A look at crystals that contain niobium through their densities of states near the Fermi level

None of the numbers in this table were measured. They are the densities of states near the Fermi level of 8 crystals that contain niobium, computed with LDA in SIESTA. The crystal structures used here had been relaxed beforehand with a different method, PBE. The mean atomic mass in the table is not a result of the calculations. It follows directly from the chemical formula.

| crystal | structure | DOS within 0.2 eV of the Fermi level (states/eV per atom) | mean atomic mass (u) |
|---|---|---|---|
| TiNb3Co4 | P4/mmm | 1.65 | 70 |
| NbWMo | Fmm2 | 0.50 | 124 |
| NbCr2Si6 | C222 | 0.44 | 41 |
| ZrTiNbN3 | I4mm | 0.43 | 46 |
| Nb2Si3C5 | P3m1 | 0.40 | 33 |
| TiTaNb2C4 | P2/m | 0.35 | 58 |
| Nb4N5 | I4/m | 0.22 | 49 |
| Ba2NbBiO6 | P4/mmm | 0.11 | 67 |

The mean atomic mass does not appear to follow the density of states near the Fermi level in any clear way for this set of crystals. No crystal here exceeds TiNb3Co4 in density of states near the Fermi level, which reaches 1.65 states/eV per atom, and none falls below Ba2NbBiO6, at 0.11 states/eV per atom.